# The mean nearest-neighbour distance and surface energy of films that contain silicon

For this report I calculated the mean nearest-neighbour distance and surface energy of 10 films that contain silicon with PBE, using VASP, and the results are collected in the table.

```json
[
  {"crystal": "HfSiO4(110)", "crystal structure": "I4_1/amd", "film": "9.4 Å", "mean nearest-neighbour distance (Å)": 1.73, "surface energy (J/m²)": 1.2},
  {"crystal": "Si3GeSnC3(11-20)", "crystal structure": "P3m1", "film": "5.1 Å", "mean nearest-neighbour distance (Å)": 1.94, "surface energy (J/m²)": 1.0},
  {"crystal": "SiSnC2(11-20)", "crystal structure": "P3m1", "film": "6.7 Å", "mean nearest-neighbour distance (Å)": 1.94, "surface energy (J/m²)": 1.6},
  {"crystal": "CoSi(001)", "crystal structure": "P2_13", "film": "8.9 Å", "mean nearest-neighbour distance (Å)": 2.31, "surface energy (J/m²)": 1.9},
  {"crystal": "NiPtSiGe(010)", "crystal structure": "P2_1/m", "film": "7.2 Å", "mean nearest-neighbour distance (Å)": 2.33, "surface energy (J/m²)": 1.4},
  {"crystal": "Ni2RuSi6(100)", "crystal structure": "I4/mmm", "film": "3.9 Å", "mean nearest-neighbour distance (Å)": 2.33, "surface energy (J/m²)": 1.3},
  {"crystal": "TiMoSi4(110)", "crystal structure": "F222", "film": "6.1 Å", "mean nearest-neighbour distance (Å)": 2.45, "surface energy (J/m²)": 2.3},
  {"crystal": "HfSiTe(100)", "crystal structure": "P4/nmm", "film": "7.3 Å", "mean nearest-neighbour distance (Å)": 2.66, "surface energy (J/m²)": 1.4},
  {"crystal": "TaSi2(110)", "crystal structure": "I4/mmm", "film": "9.3 Å", "mean nearest-neighbour distance (Å)": 2.66, "surface energy (J/m²)": 2.1},
  {"crystal": "Ca2AgSi(010)", "crystal structure": "Amm2", "film": "7.8 Å", "mean nearest-neighbour distance (Å)": 2.81, "surface energy (J/m²)": 0.7}
]
```

I could not find any clear relation between the mean nearest-neighbour distance and the surface energy in this table. The mean nearest-neighbour distance ranges from 1.73 Å for HfSiO4(110) to 2.81 Å for Ca2AgSi(010).